The table lists the defect formation energy and maximum shift of a host atom of 11 oxygen interstitials, all calculated with SevenNet-0 in SevenNet 0.13.0.

| crystal | crystal structure | defect | defect formation energy (eV) | max. shift of a host atom (Å) |
|---|---|---|---|---|
| Si5Sn | P2/m | O interstitial, cell of 25 atoms | −2.71 | 0.59 |
| GaB6As | C2 | O interstitial, cell of 33 atoms | −1.60 | 0.46 |
| ScGaN2 | Cm | O interstitial, +1% biaxial strain in the (11-20) plane, cell of 33 atoms | −0.30 | 0.56 |
| ZrTiC2 | R-3m | O interstitial, cell of 29 atoms | −0.12 | 0.36 |
| Cu3Pt | Cu3Au type | O interstitial, cell of 33 atoms | −0.07 | 0.17 |
| Hf2TiC3 | P-3m1 | O interstitial, cell of 25 atoms | 0.00 | 0.31 |
| RuGe | CsCl type | O interstitial, cell of 33 atoms | 0.24 | 0.31 |
| TaC | rock salt | O interstitial, cell of 33 atoms | 0.60 | 0.33 |
| LuYTa2O8 | C2 | O interstitial, cell of 25 atoms | 1.88 | 0.60 |
| Si3N4 | P6_3/m | O interstitial, cell of 29 atoms | 2.00 | 0.22 |
| SiGeO4 | P-42_1m | O interstitial, cell of 25 atoms | 3.07 | 0.66 |

Across this set, the maximum shift of a host atom does not follow the defect formation energy in any clear way. Of all entries, the O interstitial in SiGeO4 shows the largest maximum shift of a host atom and the O interstitial in Cu3Pt the smallest, with 0.66 Å and 0.17 Å respectively. For the defects, which are neutral, the energies assume that atoms are exchanged with the pure elements.